Crystals that contain silicon and their minimum direct gaps

This section reports the minimum direct gaps of 7 crystals that contain silicon. The values were computed at the PBE0 level using Quantum ESPRESSO. Before these calculations, all structures were relaxed with PBE. Unlike the other columns, the mean atomic mass comes from the formula alone.

```
crystal,structure,minimum direct gap (eV),mean atomic mass (u)
SiO2,C222_1,8.015,20.03
SiO2,Pna2_1,8.186,20.03
SiO2,rutile,7.963,20.03
SiO2,P4_12_12,8.086,20.03
SiC,wurtzite,5.757,20.05
ZrSiC2,P6_3mc,2.254,35.83
ZrSiC2,R3m,2.425,35.83
```

The minimum direct gap ranges from 2.254 eV for ZrSiC2 (P6_3mc) to 8.186 eV for SiO2 (Pna2_1). The table shows a tendency for the minimum direct gap to decrease as the mean atomic mass increases. With mean atomic masses of 20.03 u and 20.05 u, SiO2 (Pna2_1) and SiC are close in mean atomic mass. In minimum direct gap they are far apart, at 8.186 eV and 5.757 eV. A mean minimum direct gap of 3.479 eV is found for the 3 crystals that contain carbon. The rest of the table gives a mean of 8.062 eV.